This table covers 16 crystals that contain sulfur. Its columns hold the density, maximum atomic spin moment and volume per atom, which we obtain from PBE calculations in SIESTA.

| crystal | structure | density (g/cm³) | max. spin moment of an atom (μB) | volume per atom (Å³) |
|---|---|---|---|---|
| LiCrS2 | P-3m1 | 3.19 | 3.1 | 16.02 |
| KMnS2 | C2/c | 2.64 | 1.7 | 24.84 |
| MnCdS2 | R-3m | 5.06 | 4.5 | 18.99 |
| Mn4Te2SeS | R3m | 4.38 | 4.6 | 27.74 |
| NaNbCrS4 | P2/m | 3.39 | 2.7 | 20.73 |
| NaVS2 | R3m | 3.08 | 2.0 | 18.58 |
| Fe2SO | R-3m | 5.57 | 3.1 | 11.91 |
| Cr2CdS4 | spinel | 4.19 | 2.9 | 19.53 |
| Cr4CdFeS8 | F-43m | 3.98 | 3.4 | 18.86 |
| MnCdS2 | R3m | 3.98 | 4.5 | 24.16 |
| MnS | NiAs type | 4.39 | 4.0 | 16.44 |
| Sr2CuS3 | P-6 | 2.99 | 0.3 | 31.03 |
| MnS | I-4m2 | 3.47 | 4.3 | 20.83 |
| KCrS2 | R-3m | 3.12 | 3.0 | 20.65 |
| Fe3Bi3S8 | R-3m | 5.36 | 3.7 | 23.28 |
| NaVS2 | P-3m1 | 3.10 | 2.0 | 18.49 |

We find the largest maximum atomic spin moment for Mn4Te2SeS, at 4.6 μB, and the smallest maximum atomic spin moment for Sr2CuS3, at 0.3 μB. Crystals with a larger maximum atomic spin moment mostly have a higher density as well. The tendency fails for MnCdS2 (R3m) against Fe2SO: the maximum atomic spin moment of MnCdS2 (R3m) is larger (4.5 μB versus 3.1 μB), and still its density is lower (3.98 g/cm³ versus 5.57 g/cm³). Calculations of this kind do not tell us whether all of these crystals can be made. Some of them exist only on paper.